The table below collects the electron affinity, band gap and ionisation energy for 6 sheets that contain sulfur, computed with rev-vdW-DF2 in CP2K. Before any of these calculations, the crystal structures had been relaxed with PBE+D3(BJ), which is another method.

```json
[
  {"crystal": "PtS2", "form": "5 layers", "electron affinity (eV)": 5.0, "band gap (eV)": 0.3, "ionisation energy (eV)": 5.3},
  {"crystal": "MoS2", "form": "3 layers", "electron affinity (eV)": 4.5, "band gap (eV)": 1.0, "ionisation energy (eV)": 5.5},
  {"crystal": "In3Se2S", "form": "2 layers", "electron affinity (eV)": 4.8, "band gap (eV)": 1.0, "ionisation energy (eV)": 5.8},
  {"crystal": "WS2", "form": "3 layers", "electron affinity (eV)": 4.1, "band gap (eV)": 1.1, "ionisation energy (eV)": 5.3},
  {"crystal": "NbReMo2S8", "form": "single layer", "electron affinity (eV)": 4.5, "band gap (eV)": 1.1, "ionisation energy (eV)": 5.6},
  {"crystal": "ReSeS", "form": "2 layers", "electron affinity (eV)": 4.1, "band gap (eV)": 1.3, "ionisation energy (eV)": 5.3}
]
```

Of all the crystals here, ReSeS gives the largest band gap, 1.3 eV, and PtS2 the smallest band gap, 0.3 eV. Most of the time, the crystal with the larger band gap is the one with the smaller electron affinity.